Calculated density and mean nearest-neighbour distance of crystals of space group I4/mmm that contain aluminium

I calculated density and mean nearest-neighbour distance for 9 crystals of space group I4/mmm that contain aluminium with CHGNet 0.3.0, using the chgnet package. The results are collected in the table below. The mean atomic mass is not a result of the calculations. It follows directly from the formula.

```
crystal	density (g/cm³)	mean nearest-neighbour distance (Å)	mean atomic mass (u)
TaAl3	6.782	2.74	65.5
LaAl4	3.859	2.75	49.4
Sc4AlN5	4.184	2.12	27.7
TiAl3	3.350	2.72	32.2
Sc3Al2N5	4.120	2.09	25.9
Cr2Al	5.759	2.47	43.7
VAl3	3.704	2.69	33.0
TaAl2	7.767	2.85	78.3
SrAl4	2.905	2.80	39.1
```

The mean nearest-neighbour distance and the mean atomic mass tend to rise together: a larger mean nearest-neighbour distance usually comes with a higher mean atomic mass. This does not hold for TiAl3 and Cr2Al. Although TiAl3 has the larger mean nearest-neighbour distance (2.72 Å against 2.47 Å), its mean atomic mass of 32.2 u is lower than that of Cr2Al, 43.7 u. I record a further deviation for SrAl4 relative to TaAl3: the mean nearest-neighbour distance of SrAl4 (2.80 Å) is larger than that of TaAl3 (2.74 Å), whereas the mean atomic mass of SrAl4 (39.1 u) is lower than that of TaAl3 (65.5 u). Of all the crystals, TaAl2 has the largest mean nearest-neighbour distance, at 2.85 Å, and Sc3Al2N5 has the smallest, at 2.09 Å. Although the mean nearest-neighbour distance of TaAl3 (2.74 Å) is close to that of TiAl3 (2.72 Å), their mean atomic masses differ clearly, at 65.5 u and 32.2 u.